Calculated mean nearest-neighbour distance, band gap and formation energy of crystals of space group R3m

Below are calculated values of the mean nearest-neighbour distance, band gap and formation energy for 16 crystals of space group R3m. The method is r2SCAN+D4, and the program is VASP.

\begin{tabular}{lrrr}
\hline
crystal & mean nearest-neighbour distance (Å) & band gap (eV) & formation energy (eV/atom) \\
\hline
NaHO & 1.367 & 4.4 & -1.44 \\
Mg4CdSe2S3 & 2.478 & 2.8 & -1.44 \\
Zn4CdSe2S3 & 2.374 & 1.8 & -0.89 \\
ZnCdSeS & 2.405 & 1.7 & -0.84 \\
ZnIn2S4 & 2.437 & 0.6 & -0.81 \\
ZnSiN2 & 1.771 & 1.2 & -0.73 \\
ZnCd2HgSe2S2 & 2.490 & 0.5 & -0.66 \\
CdHgSeS & 2.582 & 0.2 & -0.50 \\
InSbSe3 & 2.759 & 0.7 & -0.48 \\
GaTe & 2.548 & 0.7 & -0.42 \\
BiSbS3 & 2.734 & 0.8 & -0.38 \\
BiSbSe3 & 2.860 & 0.4 & -0.35 \\
InBiTe3 & 3.004 & 0.4 & -0.32 \\
B12AsP & 1.770 & 2.8 & -0.27 \\
BiSbTe2S & 2.928 & 1.0 & -0.21 \\
BiSbTe3 & 3.063 & 0.5 & -0.20 \\
\hline
\end{tabular}

The band gap of NaHO is 4.4 eV, the largest in the table. The band gap of CdHgSeS is 0.2 eV, the smallest. In most cases, a larger band gap goes with a smaller mean nearest-neighbour distance. The tendency fails for BiSbTe2S and ZnCd2HgSe2S2. Of the two, BiSbTe2S has the larger band gap, with 1.0 eV against 0.5 eV. But the mean nearest-neighbour distance of BiSbTe2S is larger: 2.928 Å against 2.490 Å. Likewise, Mg4CdSe2S3 has a larger band gap than ZnSiN2 (2.8 eV and 1.2 eV). Its mean nearest-neighbour distance does not follow. It is larger, with 2.478 Å for Mg4CdSe2S3 and 1.771 Å for ZnSiN2. Along BiSbS3 0.8 eV, BiSbSe3 0.4 eV, BiSbTe3 0.5 eV, one element is replaced by the next one down its group. The band gap follows no steady direction.